### Calculated values of density and volume per atom across crystals of three elements

Below we give the density and volume per atom for 13 crystals of three elements, as calculated with PBE in the unnamed code. We obtain the mean atomic mass from the chemical formula, not from the calculations.

```
crystal                    mean atomic mass (u)  density (g/cm³)  volume per atom (Å³)
Mg5ZnO6 (P-3m1)                            23.6             4.03                   9.7
Mg3Zn2O5 (I4/mmm)                          28.4             4.78                   9.8
Ga2SnH6 (Fm-3m)                            29.4             4.12                  11.8
Zn5CdS6 (P3m1)                             52.6             4.14                  21.1
GaInN2 (P3m1)                              53.1             6.36                  13.9
ZrPbO4 (P6/mmm)                            60.4             8.29                  12.1
Mg2CdSe3 (P3m1)                            66.3             3.95                  27.9
Ca3Ru2Te (P6/mmm)                          75.0             3.03                  41.1
Zn5CdSe6 (P31m)                            76.1             5.16                  24.5
MgCd3Se4 (P4/mmm)                          84.7             6.11                  23.0
WMoGe4 (P4/mmm)                            95.1            10.24                  15.4
Ba2Hf2O (P6/mmm)                          129.5             7.03                  30.6
GaPbI3 (cubic perovskite)                 131.5             4.31                  50.7
```

A larger volume per atom mostly goes with a higher mean atomic mass in this set. One exception is Mg2CdSe3: its volume per atom is larger than that of WMoGe4 (27.9 Å³ against 15.4 Å³), yet its mean atomic mass is lower (66.3 u against 95.1 u). We find a further counterexample in Zn5CdS6 and ZrPbO4. With 21.1 Å³, Zn5CdS6 has the larger volume per atom, while ZrPbO4 reaches 12.1 Å³. The mean atomic mass of Zn5CdS6, however, is lower, at 52.6 u compared with 60.4 u for ZrPbO4.